Calculated volume per atom and formation energy of crystals that contain gallium

What follows is a table of 10 crystals that contain gallium together with their volume per atom and formation energy, each value calculated with MACE-MPA-0 in MACE 0.3.16.

```
crystal     structure  volume per atom (Å³)  formation energy (eV/atom)
LuAlGaInO6         Cm                 11.88                      -2.574
GaCd4CuO6        P2/m                 12.83                      -1.126
ScGa3N4         P-6m2                 11.75                      -0.637
ScGa2          P6/mmm                 17.87                      -0.560
AlGaSbAs         Pmm2                 26.54                      -0.266
Ga4AsP2N          R3m                 19.19                      -0.250
AlGaSbP3         Imm2                 23.31                      -0.197
GaAlSb2         F-43m                 29.86                      -0.168
GaBi        CsCl type                 25.56                       0.088
Al4Ga3Tl         R-3m                 19.12                       0.146
```

Looking at the volume per atom column, GaAlSb2 stands at the top with 29.86 Å³, whereas ScGa3N4, at 11.75 Å³, has the smallest volume per atom of the table. In general, a larger volume per atom goes along with a higher formation energy in these crystals, with some exceptions. Not every pair fits the tendency. The volume per atom of AlGaSbAs (26.54 Å³) is larger than that of Al4Ga3Tl (19.12 Å³), but the formation energy of AlGaSbAs, -0.266 eV/atom, is lower than the 0.146 eV/atom found for Al4Ga3Tl. The crystals LuAlGaInO6 and ScGa3N4 have nearly the same volume per atom (11.88 Å³ and 11.75 Å³) but clearly different values of formation energy, -2.574 eV/atom and -0.637 eV/atom respectively.